**Computed values of minimum direct gaps for crystals of space group R3m**

I used ABINIT 10.8.3 with LDA to calculate the minimum direct gaps for 9 crystals of space group R3m. The table gives the values I obtained. The crystal structures used here had already been relaxed with PBE+D3(BJ). The column with the mean atomic mass only depends on the formula, so it is not a calculated result.

| crystal | minimum direct gap (eV) | mean atomic mass (u) |
|---|---|---|
| BiSbTeSe2 | 0.3 | 123 |
| GaSe | 0.5 | 74 |
| ScSbTeSe2 | 1.1 | 90 |
| GaBP2 | 1.2 | 36 |
| AgAsNF | 1.4 | 54 |
| MoTeS | 1.5 | 85 |
| MoS2 | 1.8 | 53 |
| NaAsNF | 2.2 | 33 |
| LiAsNF | 2.3 | 29 |

- The minimum direct gap ranges from 0.3 eV for BiSbTeSe2 to 2.3 eV for LiAsNF.
- There is a rough trend in the table. The crystals with a higher mean atomic mass usually have a smaller minimum direct gap.
- I noticed at least one case that does not fit. With 85 u, the mean atomic mass of MoTeS is higher than the 36 u of GaBP2, but the minimum direct gap of MoTeS is larger, at 1.5 eV against 1.2 eV.